For 9 crystals that contain gold I computed the Young's modulus, longitudinal speed of sound and Fermi velocity with r2SCAN in VASP. The table gives the results.

```
crystal   structure  Young's modulus (GPa)  longitudinal speed of sound (km/s)  mean Fermi velocity (×10⁵ m/s)
Ni3Au    Cu3Au type                  191.1                                 4.8                             2.6
AuPd3    Cu3Au type                  132.8                                 4.2                             3.1
LuAu      CsCl type                  120.7                                 3.4                             7.7
AuPd3          Cmmm                  105.5                                 4.1                             2.8
AuPd2Sn      P4/mmm                   94.8                                 3.9                             4.8
ThAu           Cmcm                   66.0                                 3.1                             3.4
Au3Pt    Cu3Au type                   56.7                                 3.3                             7.1
AuPb      NiAs type                   45.2                                 2.6                            12.2
LaAu3        P4/mmm                   35.1                                 2.8                             7.1
```

AuPb has the highest Fermi velocity in the table (12.2 ×10⁵ m/s), and Ni3Au has the lowest Fermi velocity (2.6 ×10⁵ m/s). Crystals with a higher Fermi velocity mostly have a lower longitudinal speed of sound. Compared with ThAu, LuAu has a higher Fermi velocity (7.7 ×10⁵ m/s against 3.4 ×10⁵ m/s) and still a longitudinal speed of sound that is higher (3.4 km/s against 3.1 km/s). Averaged over the 3 crystals that contain palladium, the Fermi velocity is 3.6 ×10⁵ m/s, against 6.7 ×10⁵ m/s for the rest.